**Data for crystals of space group R3m: mean nearest-neighbour distance and density**

Calculations with PBEsol in VASP 6.6.1 were performed for 13 crystals of space group R3m, and the resulting mean nearest-neighbour distance and density are collected in the table below. The mean atomic mass in the table is not a result of the calculations but follows from the formula.

```
crystal,mean atomic mass (u),mean nearest-neighbour distance (Å),density (g/cm³)
TiTa3NbC5,74.4,2.20,11.455
Fe2Co2Ni,57.6,2.45,8.929
Cu3Sn2IN,81.3,2.18,7.072
Hg3PbS4,117.2,2.58,7.069
AgSbSeS,85.2,2.74,6.573
Co2Ni2WSi7,51.3,2.31,6.502
Sb3As4P,87.0,2.57,6.044
In7Sb5As2,111.6,2.75,5.652
AlAgO2,41.7,1.87,5.625
Ga3BP4,43.0,2.20,3.986
Si7Pb,50.5,2.38,3.817
CaSbCN,47.0,1.75,3.442
Si6GeSn,45.0,2.40,3.412
```

A higher mean atomic mass tends to go with a larger mean nearest-neighbour distance in this table. This does not hold for Cu3Sn2IN and Si6GeSn. The mean atomic mass of Cu3Sn2IN is higher (81.3 u against 45.0 u), but its mean nearest-neighbour distance is smaller (2.18 Å against 2.40 Å). In this set, the mean nearest-neighbour distance is largest for In7Sb5As2 and smallest for CaSbCN, with values of 2.75 Å and 1.75 Å.